**Basal-plane product of resistivity and mean free path, maximum zone-centre phonon frequency without LO shift and c-axis Drude plasma energy of crystals that contain niobium**

For 9 crystals that contain niobium, basal-plane product of resistivity and mean free path, maximum zone-centre phonon frequency without LO shift and c-axis Drude plasma energy were calculated with PBEsol using VASP 6.6.1. The results are listed below.

```
crystal   structure  basal-plane product of resistivity and mean free path (×10⁻¹⁶ Ω m²)  max. phonon at Γ, no LO shift (cm⁻¹)  c-axis Drude plasma energy (eV)
HfNbC2         R-3m                                                                10.87                                   701                              5.9
Ta2NbN3         P-6                                                                31.96                                   689                              3.3
Nb2Si2CN       P4mm                                                                 9.62                                   640                              5.3
TiNbGe2        R-3m                                                                12.50                                   295                              3.2
TiNbCu       P4/nmm                                                                 6.40                                   272                              3.7
NbCu2Ir      P4/mmm                                                                 5.67                                   241                              3.8
NbRh         P4/mmm                                                                 5.68                                   224                              7.8
TaNb3        P4/mmm                                                                 4.23                                   217                              8.8
NbPtRh2      P4/mmm                                                                 9.48                                   213                              4.6
```

Maximum zone-centre phonon frequency without LO shift and basal-plane product of resistivity and mean free path tend to rise together: where maximum zone-centre phonon frequency without LO shift is higher, basal-plane product of resistivity and mean free path is usually larger. An exception: NbCu2Ir has a maximum zone-centre phonon frequency without LO shift of 241 cm⁻¹ against 213 cm⁻¹ for NbPtRh2, so the higher value, but a basal-plane product of resistivity and mean free path of 5.67 ×10⁻¹⁶ Ω m² against 9.48 ×10⁻¹⁶ Ω m², which is smaller. Of all entries, HfNbC2 shows the highest maximum zone-centre phonon frequency without LO shift and NbPtRh2 the lowest: 701 cm⁻¹ against 213 cm⁻¹.